The table lists 11 crystals with the Heusler structure together with their density of states near the Fermi level and Fermi velocity, calculated with LDA in FLEUR. The geometries on which these values rest were obtained by relaxation with r2SCAN. The mean atomic mass is determined by the formula alone and requires no calculation.

```
crystal	mean atomic mass (u)	DOS within 0.2 eV of the Fermi level (states/eV per atom)	mean Fermi velocity (×10⁵ m/s)
CuAu2Sn	144.0	0.3	8.9
NbCo2Pt	101.5	1.5	2.0
Al2RhIr	87.3	0.3	4.4
TiNbRu2	85.7	1.1	3.0
HfAlNi2	80.7	0.7	3.9
Al2CuIr	77.4	0.4	8.2
Al2CoIr	76.3	0.4	3.4
LiSc2Pt	73.0	0.7	2.3
ZrAlNi2	58.9	0.8	3.4
AlFeCo2	50.2	0.4	4.7
TiAlNi2	48.1	0.9	3.1
```

- Descending the group in the series TiAlNi2 0.9 states/eV per atom, ZrAlNi2 0.8 states/eV per atom, HfAlNi2 0.7 states/eV per atom, the density of states near the Fermi level drops from each member to the next.
- A higher Fermi velocity goes, as a rule, with a lower density of states near the Fermi level.
- A counterexample is provided by Al2CuIr and Al2RhIr. The Fermi velocity is 8.2 ×10⁵ m/s for Al2CuIr and 4.4 ×10⁵ m/s for Al2RhIr, so that of Al2CuIr is higher. The density of states near the Fermi level is 0.4 states/eV per atom for Al2CuIr and 0.3 states/eV per atom for Al2RhIr, so that of Al2CuIr is higher.
- A further exception is TiAlNi2, whose Fermi velocity of 3.1 ×10⁵ m/s is higher than the 2.3 ×10⁵ m/s of LiSc2Pt, while its density of states near the Fermi level of 0.9 states/eV per atom is higher than that of LiSc2Pt (0.7 states/eV per atom).